### Computed substitution energy and distance to the site's neighbours of gallium-doped crystals

The following table collects the calculated substitution energy and distance to the site's neighbours of 15 gallium-doped crystals. The calculations were carried out in MACE 0.3.16 at the MACE-MPA-0 level.

| crystal | crystal structure | defect | substitution energy (eV) | mean distance to neighbours (Å) |
|---|---|---|---|---|
| Si5Ge6Sn | C2 | Ga-doped, cell of 48 atoms | −0.17 | 2.454 |
| MgZn5O6 | P3m1 | Ga-doped, cell of 36 atoms | −0.30 | 1.901 |
| HfSiO4 | F-43m | Ga-doped, cell of 24 atoms | 4.74 | 1.836 |
| ZnCd4Te4Se | I-4m2 | Ga-doped, cell of 50 atoms | 0.62 | 2.723 |
| ZnCu2SiS4 | Pmn2_1 | Ga-doped, cell of 32 atoms | 0.02 | 2.301 |
| AlMoB | Cmcm | Ga-doped, cell of 30 atoms | 0.55 | 2.408 |
| Zn3AlInO6 | R3m | Ga-doped, cell of 44 atoms | −0.57 | 1.907 |
| SiGeO4 | P2_12_12 | Ga-doped, cell of 24 atoms | 0.54 | 1.968 |
| Si2GeSnC2 | Imm2 | Ga-doped, cell of 30 atoms | 0.80 | 2.005 |
| FeCoPd2 | Pmmm | Ga-doped, cell of 32 atoms | −1.00 | 2.721 |
| Al3Ru2 | I4/mmm | Ga-doped, cell of 25 atoms | 0.72 | 2.814 |
| BeAu | P2_13 | Ga-doped, cell of 32 atoms | 0.54 | 2.616 |
| Mg3Zn2O5 | R-3m | Ga-doped, cell of 40 atoms | 0.57 | 2.075 |
| AuPt3 | Cmmm | Ga-doped, cell of 32 atoms | −1.91 | 2.782 |
| Si3GeO8 | Cmmm | Ga-doped, cell of 24 atoms | 3.62 | 1.943 |

Of all crystals listed, Ga-doped HfSiO4 has the highest substitution energy (4.74 eV) and Ga-doped AuPt3 the lowest (−1.91 eV). Within this table, the distance to the site's neighbours and the substitution energy show no clear relation. Averaged over the 6 crystals that contain silicon, the substitution energy is 1.59 eV, compared with −0.09 eV for the others. The distance to the site's neighbours hardly distinguishes Ga-doped SiGeO4 from Ga-doped Si3GeO8 (1.968 Å against 1.943 Å). The substitution energy, however, is 0.54 eV for Ga-doped SiGeO4 and 3.62 eV for Ga-doped Si3GeO8.

All defects considered are neutral. Their energies are given for exchange of atoms with the pure elements.